Below you will find mean nearest-neighbour distance and formation energy of 7 crystals of space group P-43m. The numbers come from PET-OMat-S calculations run in UPET 0.3.1.

```
crystal      mean nearest-neighbour distance (Å)  formation energy (eV/atom)
MnCd3Te4                                  2.7867                      -0.383
Na3Li4AgSe4                               2.7703                      -0.996
In4Sb3N                                   2.4985                       0.092
Cu3AsSe4                                  2.4158                      -0.150
Ge7C                                      2.2466                       0.294
Mg4ReN4                                   2.0873                      -0.068
Al4AsN3                                   2.0248                      -0.837
```

Ge7C comes out on top for formation energy with 0.294 eV/atom, while Na3Li4AgSe4 sits at the bottom with -0.996 eV/atom. Knowing the formation energy of a crystal here tells you little about its mean nearest-neighbour distance.